Calculated values: band gap and lattice parameter c of crystals of space group R3m

We calculated the band gap and lattice parameter c of 7 crystals of space group R3m with PBEsol+D3 in GPAW. The table collects the results. The mean atomic mass is not computed but derived from the chemical formula.

```
crystal   band gap (eV)  mean atomic mass (u)   c (Å)
LiGaS2            1.141                    35  19.222
Ga2AsP            1.000                    61  19.248
Mg2AsI            0.749                    63  21.634
AlGaSbAs          0.483                    73  20.392
Ga2TeSe           0.245                    87  24.021
InSe              0.285                    97  24.294
Hg2AsI            0.000                   151  22.493
```

As a tendency, a lower mean atomic mass is found together with a larger band gap. Compared with Ga2TeSe, InSe has the larger band gap (0.285 eV against 0.245 eV), yet its mean atomic mass is higher, at 97 u against 87 u. As is usual for PBEsol+D3, the calculated band gaps are expected to be smaller than measured ones.